**A computational survey of work function and surface energy in films with (110) faces**

Using Quantum ESPRESSO at the LDA level, we have calculated the work function and surface energy of 8 films with (110) faces. The results are collected in the table below.

| crystal | crystal structure | film | work function (eV) | surface energy (J/m²) |
|---|---|---|---|---|
| TiMo(110) | C2/m | 3.9 Å | 3.92 | 2.576 |
| TaC(110) | zinc blende | 5.0 Å | 4.28 | 2.530 |
| TiTaSi2Ge2(110) | F222 | 8.4 Å | 4.45 | 2.446 |
| TiMoSi4(110) | F222 | 4.0 Å | 4.53 | 2.254 |
| HfTi2(110) | C2/m | 11.5 Å | 3.67 | 2.216 |
| Hf2Cu(110) | I4/mmm | 11.0 Å | 4.20 | 2.209 |
| TaNbC2(110) | P4/mmm | 8.9 Å | 3.82 | 1.928 |
| GaSb(110) | zinc blende | 6.4 Å | 4.83 | 0.679 |

- The highest surface energy in the table belongs to TiMo(110) (2.576 J/m²), and the lowest to GaSb(110) (0.679 J/m²).
- The data provide no clear evidence of a correlation between the work function and the surface energy.
- Averaged over the 4 crystals that contain titanium, the surface energy is 2.373 J/m². For the other crystals the mean is 1.837 J/m².